## Results for crystals of space group Amm2 that contain carbon: density of states near the Fermi level and volume per atom

The following table covers 8 crystals of space group Amm2 that contain carbon. It shows their calculated density of states near the Fermi level and volume per atom, obtained with PBEsol in VASP 6.6.1. One column needs no calculation at all. The mean atomic mass comes straight from the chemical formula.

\begin{tabular}{lrrr}
\hline
crystal & DOS within 0.2 eV of the Fermi level (states/eV per atom) & mean atomic mass (u) & volume per atom (Å³) \\
\hline
KB3C5 & 0.2 & 14.6 & 14.09 \\
VMnC2 & 0.8 & 32.5 & 7.85 \\
NbMnC2 & 0.5 & 43.0 & 9.14 \\
HfTi3CN3 & 0.3 & 47.0 & 10.02 \\
Nb3CN2 & 0.3 & 53.1 & 11.47 \\
TaMnC2 & 0.5 & 65.0 & 9.21 \\
Ta2Nb3C2N3 & 0.5 & 70.7 & 10.88 \\
Ga2W2BC & 0.4 & 88.3 & 12.59 \\
\hline
\end{tabular}

For the volume per atom, the two ends of the range are KB3C5 and VMnC2. KB3C5 sits at the top with 14.09 Å³, and VMnC2 sits at the bottom with 7.85 Å³. Most crystals with a higher density of states near the Fermi level have a smaller volume per atom. This is a tendency, not a strict rule.

Not every pair fits. Compare Ga2W2BC (density of states near the Fermi level 0.4 states/eV per atom, volume per atom 12.59 Å³) with HfTi3CN3 (density of states near the Fermi level 0.3 states/eV per atom, volume per atom 10.02 Å³). The density of states near the Fermi level is higher for Ga2W2BC, and yet the volume per atom is larger. The volume per atom rises steadily along VMnC2 7.85 Å³, NbMnC2 9.14 Å³, TaMnC2 9.21 Å³. Each step replaces one element by the next one down its group.